The table lists maximum zone-centre phonon frequency without LO shift, longitudinal speed of sound and minimum optical phonon frequency for 12 crystals that contain scandium, calculated with PET-OMAD-S in UPET.

| crystal | structure | max. phonon at Γ, no LO shift (cm⁻¹) | longitudinal speed of sound (km/s) | min. optical phonon at Γ (cm⁻¹) |
|---|---|---|---|---|
| ScSbTe2S | Cm | 274.0 | 2.87 | 45 |
| Sc2TeS2 | Immm | 323.6 | 4.89 | 48 |
| NaScZn4N4 | P2/m | 581.1 | 6.38 | -58 |
| Y2Sc2InN5 | C2/m | 586.5 | 7.36 | 99 |
| Y2Sc2GaN5 | R3m | 629.2 | 7.41 | 79 |
| YSc3Al2N6 | Cm | 706.5 | 7.53 | 123 |
| ScH2 | fluorite | 1193.4 | 7.65 | 1045 |
| ScAlN2 | P-4m2 | 658.0 | 8.58 | 267 |
| Sc4AlInN6 | C2/m | 634.4 | 8.62 | 142 |
| YSc3AlN5 | Cm | 658.0 | 8.76 | 138 |
| Sc4GaN5 | C2/m | 626.1 | 8.81 | 113 |
| YSc5N6 | P2/m | 656.9 | 9.17 | 164 |

With 9.17 km/s, YSc5N6 tops the table in longitudinal speed of sound. At the bottom is ScSbTe2S, with 2.87 km/s. A higher longitudinal speed of sound mostly goes with a higher minimum optical phonon frequency. This does not hold for Sc4GaN5 and ScH2. Although Sc4GaN5 has the higher longitudinal speed of sound (8.81 km/s against 7.65 km/s), its minimum optical phonon frequency of 113 cm⁻¹ is lower than the 1045 cm⁻¹ of ScH2. Compared with ScAlN2, YSc3AlN5 too has a higher longitudinal speed of sound (8.76 km/s to 8.58 km/s) and yet a lower minimum optical phonon frequency (138 cm⁻¹ to 267 cm⁻¹). For the 9 entries that contain nitrogen, the mean longitudinal speed of sound comes to 8.07 km/s, compared with 5.14 km/s for the rest. The table reports imaginary frequencies as negative numbers. Where they occur, the structure is not stable in this form.